Below are 9 crystals of space group Fd-3m that contain oxygen with their band gap and formation energy. The values come from PBE calculations run in VASP 6.6.1. Unlike the other columns, the mean atomic mass needs no calculation. The formula fixes it.

| crystal | band gap (eV) | mean atomic mass (u) | formation energy (eV/atom) |
|---|---|---|---|
| La2Hf2O7 | 4.3 | 67.89 | -3.613 |
| La2Ti2O7 | 2.8 | 44.14 | -3.318 |
| Sn2Bi2O7 | 2.7 | 69.76 | -1.480 |
| Lu2Zr2O7 | 2.3 | 58.58 | -3.478 |
| MnO2 | 0.6 | 28.98 | -1.647 |
| In3O4 | 0.0 | 58.35 | -1.437 |
| Hg2Pt2O7 | 0.0 | 82.12 | -0.430 |
| Pb2Sb2O7 | 0.0 | 69.99 | -1.299 |
| V3O4 | 0.0 | 30.97 | -2.065 |

There is a broad trend in the table. A larger band gap tends to go with a lower formation energy, though not in every case. Compare Sn2Bi2O7 with V3O4. With 2.7 eV against 0.0 eV, Sn2Bi2O7 has the larger band gap. Its formation energy, however, is higher, at -1.480 eV/atom against -2.065 eV/atom.